**Crystals with the cubic Laves structure: formation energy and lattice parameter a**

The formation energy and lattice parameter a given here for 18 crystals with the cubic Laves structure are computed values. They come from PET-OMat-S calculations carried out with UPET 0.3.1.

| crystal | formation energy (eV/atom) | a (Å) |
|---|---|---|
| YPt2 | -1.11 | 7.69 |
| GdNi2 | -0.40 | 7.18 |
| Cu2Au | 0.01 | 6.92 |
| Hg2Pb | 0.07 | 8.76 |
| SrPt2 | -0.87 | 7.88 |
| Cu2Sn | 0.05 | 7.27 |
| TiCo2 | -0.31 | 6.65 |
| RbBi2 | -0.29 | 9.70 |
| GdPt2 | -1.11 | 7.73 |
| SrAl2 | -0.27 | 8.28 |
| Co2Mo | 0.03 | 6.60 |
| LuFe2 | -0.17 | 7.13 |
| MnCo2 | 0.04 | 6.66 |
| HfCd2 | 0.12 | 7.99 |
| CaPt2 | -0.95 | 7.71 |
| InCu2 | -0.03 | 7.13 |
| NbCo2 | -0.15 | 6.72 |
| LuNi2 | -0.52 | 7.05 |

Knowing the lattice parameter a of a crystal in this table does not help predict its formation energy.